## Computed minimum direct gaps of selected crystals of two elements

The minimum direct gaps of 7 crystals of two elements were calculated with RPBE, using GPAW, and are collected in the table. Geometries were taken from a prior relaxation with PBE. The mean atomic mass requires no calculation, since it is fixed by the chemical formula.

| crystal | minimum direct gap (eV) | mean atomic mass (u) |
|---|---|---|
| AgI (rock salt) | 2.488 | 117.39 |
| HfO2 (fluorite) | 3.910 | 70.16 |
| WO3 (P-42_1m) | 1.223 | 57.96 |
| In2O3 (R-3c) | 1.124 | 55.53 |
| SnO2 (P6_3/mmc) | 1.494 | 50.24 |
| AlN (wurtzite) | 4.022 | 20.49 |
| NaC (I4_1/acd) | 3.678 | 17.50 |

- The mean atomic mass shows no systematic dependence on the minimum direct gap among these crystals.
- For the 4 crystals that contain oxygen, the minimum direct gap averages 1.938 eV. The other crystals average 3.396 eV.
- The minimum direct gap ranges from 1.124 eV for In2O3 to 4.022 eV for AlN.